I ran PBE calculations in CP2K 2026.2 for 8 films with (10-10) faces, and the table collects their work function and density of states near the Fermi level. The crystal structures were relaxed with PBEsol before these calculations.

```
crystal	crystal structure	film	work function (eV)	DOS within 0.2 eV of the Fermi level (states/eV per atom)
TiN(10-10)	NiAs type	5.0 Å	3.2	0.38
PdBi(10-10)	NiAs type	3.7 Å	4.6	0.71
PtPb(10-10)	NiAs type	7.5 Å	4.0	0.60
Al3Pt2(10-10)	P-3m1	14.6 Å	4.7	0.23
NiRu(10-10)	R-3m	4.5 Å	4.7	1.91
LiTiS2(10-10)	P-3m1	11.7 Å	4.6	0.37
CoSn(10-10)	P6/mmm	7.5 Å	4.2	0.97
CrSb(10-10)	NiAs type	6.8 Å	4.8	0.44
```

The highest density of states near the Fermi level in the table belongs to NiRu(10-10) (1.91 states/eV per atom), the lowest to Al3Pt2(10-10) (0.23 states/eV per atom). Knowing the work function of a crystal here tells you little about its density of states near the Fermi level.